## Calculated volume per atom and minimum optical phonon frequency of crystals of space group Amm2

The table below gives the calculated volume per atom and minimum optical phonon frequency of 14 crystals of space group Amm2, obtained with SevenNet-0+D3(BJ) in SevenNet 0.13.0.

| crystal | volume per atom (Å³) | min. optical phonon at Γ (cm⁻¹) |
|---|---|---|
| Ca2NbBiO6 | 21.321 | 38 |
| Bi4BrCl3O4 | 19.123 | 59 |
| NbPb2BiO6 | 17.087 | 45 |
| TaPb2BiO6 | 16.930 | 41 |
| Ba2NbBiO6 | 16.890 | 45 |
| Sr2ZrPbO6 | 15.061 | -52 |
| SrCaZr2O6 | 14.529 | -96 |
| KLaZr2O6 | 14.484 | -40 |
| CaHf2SnO6 | 13.990 | -90 |
| ScTaPb2O6 | 13.874 | 43 |
| Sr2ZrTiO6 | 13.542 | 63 |
| KScSn2O6 | 13.483 | 38 |
| KLaTi2O6 | 11.988 | 53 |
| Al4SiSnO10 | 10.213 | 135 |

We see no obvious link between volume per atom and minimum optical phonon frequency in this set. Splitting the table, the 3 crystals that contain calcium give a mean minimum optical phonon frequency of -49 cm⁻¹, the remainder 39 cm⁻¹. The phonon frequencies below give imaginary modes as negative values. Such a mode means the structure cannot be stable in this form.